# Calculated defect formation energy, maximum shift of a host atom, outward shift of the neighbours and density of states near the Fermi level of point defects in crystals that contain ruthenium

Below are 10 point defects in crystals that contain ruthenium with their defect formation energy, maximum shift of a host atom, outward shift of the neighbours and density of states near the Fermi level. All values come from PBEsol calculations run in the unnamed plane-wave code.

| crystal | crystal structure | defect | defect formation energy (eV) | max. shift of a host atom (Å) | mean outward shift of neighbours (Å) | DOS within 0.4 eV of the Fermi level (states/eV per atom) |
|---|---|---|---|---|---|---|
| Nb7Ru | I4/mmm | Ru vacancy, cell of 31 atoms | 3.1 | 0.03 | −0.005 | 1.0 |
| Al2NiRu | Heusler | Ru-on-Ni antisite, cell of 32 atoms | −0.5 | 0.04 | −0.011 | 0.3 |
| Ta4Ru3W | I4/mmm | Ru vacancy (14-fold site), cell of 31 atoms | 2.0 | 0.07 | −0.035 | 0.8 |
| Al3Rh2Ru | P4/mmm | Ru-on-Al antisite (14-fold site), cell of 24 atoms | 3.1 | 0.07 | 0.010 | 0.4 |
| RuSi | CsCl type | Si vacancy, cell of 31 atoms | 0.2 | 0.08 | 0.052 | 0.3 |
| ZrRuAs | P-62m | Ru vacancy, cell of 26 atoms | 1.1 | 0.15 | −0.006 | 0.5 |
| RuBi6O12 | R-3 | O vacancy (next to 2 Bi), cell of 37 atoms | 1.6 | 0.31 | 0.153 | 0.2 |
| CoRu2Sn | Heusler | Co-on-Sn antisite, cell of 32 atoms | 1.2 | 0.37 | −0.140 | 1.4 |
| In2Ru | Fddd | In vacancy, cell of 23 atoms | 1.5 | 0.72 | −0.067 | 0.8 |
| Al7AgPt5Ru2 | R3m | Pt vacancy (site 5 of 5), cell of 44 atoms | 1.8 | 1.44 | 0.062 | 0.6 |

Of all entries, the Co-on-Sn antisite in CoRu2Sn reaches the highest density of states near the Fermi level with 1.4 states/eV per atom, while the O vacancy in RuBi6O12 stays at 0.2 states/eV per atom, the lowest value listed. Sorting by outward shift of the neighbours roughly reverses the order by density of states near the Fermi level: a larger outward shift of the neighbours mostly goes with a lower density of states near the Fermi level. Compare the Pt vacancy in Al7AgPt5Ru2 and the Ru-on-Ni antisite in Al2NiRu: the outward shift of the neighbours of the Pt vacancy in Al7AgPt5Ru2 is larger (0.062 Å against −0.011 Å), while its density of states near the Fermi level of 0.6 states/eV per atom is higher than the 0.3 states/eV per atom of the Ru-on-Ni antisite in Al2NiRu.

The pure elements serve as the reservoir for added or removed atoms, and all defects are neutral.